Calculations with SevenNet-0 in SevenNet 0.13.0 yield the surface energy and mean nearest-neighbour distance of 11 films with (110) faces that contain oxygen, which the table collects.

```
crystal        crystal structure    film  surface energy (J/m²)  mean nearest-neighbour distance (Å)
SnSiO4(110)               C222_1  10.5 Å                    0.5                                 1.70
GeO2(110)                  I-42d   5.4 Å                    1.3                                 1.71
SiO2(110)                 rutile  15.0 Å                    1.2                                 1.75
VCrO4(110)                I4_1md   4.6 Å                    0.6                                 1.81
Cd2As2O7(110)               C2/m  10.9 Å                    0.4                                 1.82
TiO2(110)               I4_1/amd   6.7 Å                    1.2                                 1.86
ZnO(110)             zinc blende   4.9 Å                    0.9                                 1.92
ZrHfO4(110)               I4_1/a   3.6 Å                    0.9                                 2.02
MgZnO2(110)               P4/mmm   4.2 Å                    0.7                                 2.13
CdO(110)             zinc blende   5.4 Å                    0.7                                 2.14
PaYO4(110)              I4_1/amd   3.8 Å                    0.9                                 2.15
```

The mean nearest-neighbour distance does not follow the surface energy in any recognisable way within this table. The largest mean nearest-neighbour distance in the table belongs to PaYO4(110), the smallest mean nearest-neighbour distance to SnSiO4(110).